This covers 7 crystals of space group P2_1/c that contain germanium. The lattice parameter a, lattice parameter b and band gap in the table were all obtained from PBE calculations in Quantum ESPRESSO.

```
crystal,a (Å),b (Å),band gap (eV)
SiGeO4,5.1706,4.3720,2.7
HfGeO4,5.5669,4.6950,2.4
ZrGeO4,5.5827,4.7079,2.4
TiGeO4,5.4393,4.5489,1.5
Ni2SiGe,6.7224,5.7784,0.0
Pt2SiGe,7.3801,6.0900,0.0
NiPdGe2,7.0543,5.6053,0.0
```

- Broadly, the crystals with a larger lattice parameter b are the ones with a larger lattice parameter a, though there are exceptions.
- Ni2SiGe doesn't fit that tendency. Its lattice parameter b is larger than that of NiPdGe2 (5.7784 Å against 5.6053 Å), yet its lattice parameter a is smaller (6.7224 Å against 7.0543 Å).
- Going down the group in TiGeO4 5.4393 Å, ZrGeO4 5.5827 Å, HfGeO4 5.5669 Å, the lattice parameter a doesn't follow one direction all the way.